We calculated the distance to the site's neighbours and change in volume per atom of 14 point defects in crystals that contain magnesium with LDA, using VASP. The results are collected in the table.

| crystal | crystal structure | defect | mean distance to neighbours (Å) | change in volume (%) |
|---|---|---|---|---|
| Mg3Zr3Tl2 | Amm2 | 8.33% Nb | 3.084 | -0.829 |
| Li4Mg3Cd | R-3m | 8.33% Au | 2.945 | -2.021 |
| Mg3P2 | Ia-3 | Te-doped, cell of 40 atoms | 2.834 | 1.663 |
| MgZn4S5 | R3m | 20% I | 2.829 | 11.174 |
| Mg2Ge | antifluorite | Al-doped, cell of 48 atoms | 2.630 | -0.683 |
| Mg2Cu3Ag | R-3m | 8.33% Au | 2.600 | 2.037 |
| Mg2TiO4 | P4_122 | Cl-doped, cell of 28 atoms | 2.413 | 3.648 |
| Mg7ZnO8 | Cmmm | Cl-doped, cell of 32 atoms | 2.343 | 6.830 |
| Mg2ZnO3 | P2/m | 12.5% In | 2.175 | 2.819 |
| Mg2C | antifluorite | Ge-doped, cell of 48 atoms | 2.161 | -0.455 |
| MgZn2O3 | Cmc2_1 | Y-doped, cell of 36 atoms | 2.120 | 3.135 |
| Mg2PtO4 | Imma | Sb-doped, cell of 28 atoms | 2.101 | 4.288 |
| Mg3Zn5O8 | Amm2 | 20% Ni | 1.918 | -0.914 |
| Mg3Zn2CdO6 | P3m1 | Al-doped, cell of 36 atoms | 1.801 | -0.337 |

The largest change in volume per atom in the table belongs to MgZn4S5 with 20% I, at 11.174 %. The smallest belongs to Li4Mg3Cd with 8.33% Au, at -2.021 %. Sorting the crystals by change in volume per atom does not bring the distance to the site's neighbours into any recognisable order.